**Minimum direct gap, density, formation energy and volume per atom, computed for crystals that contain lead**

The following table gives minimum direct gap, density, formation energy and volume per atom for 9 crystals that contain lead, as calculated by VASP 6.6.1 at the r2SCAN level.

```
crystal,minimum direct gap (eV),density (g/cm³),formation energy (eV/atom),volume per atom (Å³)
Si5Sn2Pb (P-42m),0.23,4.7,0.220,25.727
GeSn4PbTe6 (C2/m),0.35,6.6,-0.249,31.817
SnPb3S4 (C2/m),0.35,6.9,-0.603,26.142
Mg2PbS3 (P-3m1),2.46,4.8,-1.288,20.425
MgCdPb2O4 (Pm),2.48,7.0,-1.567,18.317
Si2GePbO8 (P3),2.50,3.5,-2.060,18.157
TaPbAsO6 (P312),1.97,7.6,-2.069,13.607
Ca2TiPbO6 (Amm2),2.11,5.2,-2.559,13.744
Sc2PbB2O7 (R32),4.69,3.5,-2.808,16.833
```

Formation energy and volume per atom tend to rise together across the table. One exception: formation energy is -2.069 eV/atom for TaPbAsO6 and -2.808 eV/atom for Sc2PbB2O7, while volume per atom is 13.607 Å³ for TaPbAsO6 and 16.833 Å³ for Sc2PbB2O7, so the volume per atom of TaPbAsO6 is smaller despite its higher formation energy.